The minimum direct gap and electron affinity of films with (100) faces that contain selenium

Each of the 9 films with (100) faces that contain selenium in this table comes with its minimum direct gap and electron affinity, as calculated with PBE0@PBE in GPAW. The crystal structures were relaxed beforehand with PBEsol, a different method from the one used for these values.

| crystal | crystal structure | film | minimum direct gap (eV) | electron affinity (eV) |
|---|---|---|---|---|
| TeSe5(100) | C2 | 15.8 Å | 1.656 | 4.714 |
| Pb4TeSe2S(100) | C2/m | 14.2 Å | 2.110 | 3.815 |
| Zr3Se2O4(100) | – | 8 Å, Se at the surface | 4.064 | 3.540 |
| Pb5Te2Se3(100) | C2/m | 6.4 Å | 2.040 | 3.399 |
| ZnCd2SeS2(100) | I-4m2 | 4.1 Å | 3.643 | 2.995 |
| Zn3SeS2(100) | Imm2 | 5.8 Å | 4.188 | 2.978 |
| MgZn2Te2Se(100) | Imm2 | 8.5 Å | 3.567 | 2.805 |
| Y3P3Se2O10(100) | – | 10 Å, Se at the surface | 3.726 | 1.824 |
| BaSeO3(100) | P2_1/m | 8.9 Å | 6.102 | 0.480 |

Here minimum direct gap and electron affinity pull in opposite directions. Where the minimum direct gap is larger, the electron affinity is usually smaller. The trend does not hold for Zr3Se2O4(100) and MgZn2Te2Se(100). With 4.064 eV against 3.567 eV, Zr3Se2O4(100) is the one whose minimum direct gap is larger, but its electron affinity is larger (3.540 eV against 2.805 eV). Of all the crystals here, BaSeO3(100) has the largest minimum direct gap (6.102 eV) and TeSe5(100) the smallest (1.656 eV).